### Calculated band gap, effective hole mass, formation energy and effective electron mass for crystals that contain beryllium

The table below lists the band gap, effective hole mass, formation energy and effective electron mass of 9 crystals that contain beryllium, calculated with PBEsol in VASP 6.6.1.

| crystal | structure | band gap (eV) | hole mass (mₑ) | formation energy (eV/atom) | electron mass (mₑ) |
|---|---|---|---|---|---|
| Na2BeSiO4 | Pc | 4.522 | 3.27 | -2.53 | 0.466 |
| ZnBeO2 | I-42d | 2.713 | 1.02 | -2.13 | 0.359 |
| MgBe3Se2S2 | R3m | 1.657 | 0.56 | -0.93 | 0.383 |
| Be3CdSe2S2 | R3m | 0.997 | 0.47 | -0.75 | 0.380 |
| Zn2Be3Cd2Te7 | R3m | 1.285 | 0.34 | -0.31 | 0.131 |
| ZnBe3Cd2Te3Se3 | P31m | 1.291 | 0.31 | -0.48 | 0.143 |
| MgBeCd2Se4 | Pmm2 | 1.385 | 0.29 | -0.74 | 0.135 |
| Y2BeAs2Te | P-6m2 | 0.680 | 0.28 | -0.80 | 0.529 |
| Zn2BeHgTe4 | I-42m | 0.983 | 0.17 | -0.29 | 0.091 |

In most cases, the crystals with the larger effective electron mass showed the lower formation energy. Comparing Y2BeAs2Te with ZnBeO2 gave an exception. Y2BeAs2Te had a larger effective electron mass, 0.529 mₑ against 0.359 mₑ, and still a formation energy that was higher, -0.80 eV/atom against -2.13 eV/atom. The largest effective electron mass in the table was found for Y2BeAs2Te, at 0.529 mₑ. The smallest effective electron mass was that of Zn2BeHgTe4, at 0.091 mₑ. The 4 crystals that contain zinc had a mean effective electron mass of 0.181 mₑ, the others one of 0.379 mₑ.